# Calculated minimum optical phonon frequency, Young's modulus and mean nearest-neighbour distance of crystals of space group P3m1

Below are 18 crystals of space group P3m1. Their minimum optical phonon frequency, Young's modulus and mean nearest-neighbour distance were computed at the MACE-MPA-0 level with MACE 0.3.16.

```json
[
  {"crystal": "Al3NiIrRu", "min. optical phonon at Γ (cm⁻¹)": 144, "Young's modulus (GPa)": 237, "mean nearest-neighbour distance (Å)": 2.55},
  {"crystal": "SiGe11", "min. optical phonon at Γ (cm⁻¹)": 43, "Young's modulus (GPa)": 109, "mean nearest-neighbour distance (Å)": 2.46},
  {"crystal": "Si5Ge5C2", "min. optical phonon at Γ (cm⁻¹)": 45, "Young's modulus (GPa)": 88, "mean nearest-neighbour distance (Å)": 2.16},
  {"crystal": "TaVMo", "min. optical phonon at Γ (cm⁻¹)": 151, "Young's modulus (GPa)": 170, "mean nearest-neighbour distance (Å)": 2.71},
  {"crystal": "Si5Pb", "min. optical phonon at Γ (cm⁻¹)": 56, "Young's modulus (GPa)": 77, "mean nearest-neighbour distance (Å)": 2.42},
  {"crystal": "Al3Ga3AsP5", "min. optical phonon at Γ (cm⁻¹)": 48, "Young's modulus (GPa)": 109, "mean nearest-neighbour distance (Å)": 2.39},
  {"crystal": "MgHgTe2", "min. optical phonon at Γ (cm⁻¹)": 34, "Young's modulus (GPa)": 35, "mean nearest-neighbour distance (Å)": 2.84},
  {"crystal": "ZnCdHgSe3", "min. optical phonon at Γ (cm⁻¹)": 24, "Young's modulus (GPa)": 40, "mean nearest-neighbour distance (Å)": 2.59},
  {"crystal": "Al5BSb6", "min. optical phonon at Γ (cm⁻¹)": 32, "Young's modulus (GPa)": 65, "mean nearest-neighbour distance (Å)": 2.59},
  {"crystal": "Al2Ga4SbAs5", "min. optical phonon at Γ (cm⁻¹)": 33, "Young's modulus (GPa)": 79, "mean nearest-neighbour distance (Å)": 2.50},
  {"crystal": "CoNiIrSi6", "min. optical phonon at Γ (cm⁻¹)": 65, "Young's modulus (GPa)": 123, "mean nearest-neighbour distance (Å)": 2.34},
  {"crystal": "Hg2SeS", "min. optical phonon at Γ (cm⁻¹)": 24, "Young's modulus (GPa)": 35, "mean nearest-neighbour distance (Å)": 2.63},
  {"crystal": "TiCrMoN3", "min. optical phonon at Γ (cm⁻¹)": 46, "Young's modulus (GPa)": 181, "mean nearest-neighbour distance (Å)": 2.08},
  {"crystal": "CoCuRu", "min. optical phonon at Γ (cm⁻¹)": 105, "Young's modulus (GPa)": 236, "mean nearest-neighbour distance (Å)": 2.53},
  {"crystal": "TaV4CN4", "min. optical phonon at Γ (cm⁻¹)": 67, "Young's modulus (GPa)": 285, "mean nearest-neighbour distance (Å)": 2.10},
  {"crystal": "Ga6AsN5", "min. optical phonon at Γ (cm⁻¹)": 45, "Young's modulus (GPa)": 146, "mean nearest-neighbour distance (Å)": 2.01},
  {"crystal": "ScAl3In2N6", "min. optical phonon at Γ (cm⁻¹)": 46, "Young's modulus (GPa)": 164, "mean nearest-neighbour distance (Å)": 1.98},
  {"crystal": "ZrHfTiN3", "min. optical phonon at Γ (cm⁻¹)": 102, "Young's modulus (GPa)": 347, "mean nearest-neighbour distance (Å)": 2.22}
]
```

- Some crystals here contain mercury, namely 3 of them. Their minimum optical phonon frequency averages 27 cm⁻¹. The rest average 69 cm⁻¹.
- Next we compare the Young's modulus with the minimum optical phonon frequency. Crystals with a higher Young's modulus mostly have a higher minimum optical phonon frequency as well.
- Ga6AsN5 and Si5Pb run against this tendency. Although Ga6AsN5 has the higher Young's modulus (146 GPa, compared with 77 GPa for Si5Pb), its minimum optical phonon frequency of 45 cm⁻¹ is lower than the 56 cm⁻¹ of Si5Pb.